For 6 crystals that contain aluminium, mean nearest-neighbour distance, net spin moment per atom and density were computed with SIESTA at the PBE level and are collected below. The formula alone determines the mean atomic mass listed in the table.

\begin{tabular}{lrrrr}
\hline
crystal & mean nearest-neighbour distance (Å) & net moment per atom (μB) & mean atomic mass (u) & density (g/cm³) \\
\hline
TiAl2Ni (I4/mmm) & 2.6443 & 0.3 & 40.1 & 4.68 \\
AlCo2Ni (I4/mmm) & 2.5099 & 0.8 & 50.9 & 7.36 \\
AlRuBi2O6 (P4/mmm) & 2.0813 & 0.1 & 64.2 & 8.97 \\
Li3AlNi3O8 (R-3m) & 1.9613 & 0.1 & 23.5 & 4.28 \\
AlFe3C (Pm-3m) & 2.0380 & 0.7 & 41.3 & 6.43 \\
Al3Mo (Cu3Au type) & 2.7878 & 0.2 & 44.2 & 4.79 \\
\hline
\end{tabular}

With 8.97 g/cm³, the density of AlRuBi2O6 is the highest in the set. At the other end, Li3AlNi3O8 has 4.28 g/cm³. In general, mean atomic mass and density rise together in this set. This does not hold for Al3Mo and AlFe3C: Al3Mo has the higher mean atomic mass (44.2 u against 41.3 u), but its density is lower (4.79 g/cm³ against 6.43 g/cm³). Although its atoms are heavier, Al3Mo is the less dense of the two. The reason is its larger volume per atom, 15.3 Å³ against 10.7 Å³ for AlFe3C, since density equals mean atomic mass over volume per atom.

In general, PBE gives volumes slightly above measured values and densities slightly below them.